Band gaps for a set of crystals that contain barium

The following table collects the calculated band gaps of 6 crystals that contain barium. The calculations were carried out in VASP 6.6.1 at the r2SCAN level. Unlike the other columns, the mean atomic mass is obtained from the formula and not from calculation.

| crystal | band gap (eV) | mean atomic mass (u) |
|---|---|---|
| BaTe (P6_3/mmc) | 2.28 | 132.47 |
| BaTe (WC type) | 1.83 | 132.47 |
| BaZrS3 (Pnma) | 1.36 | 64.95 |
| BaCu3 (Cu3Au type) | 0.00 | 81.99 |
| BaMnGe (P4/nmm) | 0.00 | 88.30 |
| BaBe3 (Fm-3m) | 0.00 | 41.09 |

The band gap and the mean atomic mass tend to rise together across the table. The tendency does not hold for BaZrS3 and BaMnGe. With a band gap of 1.36 eV, BaZrS3 exceeds BaMnGe (0.00 eV), but the mean atomic mass of BaZrS3, 64.95 u, is lower than that of BaMnGe, 88.30 u.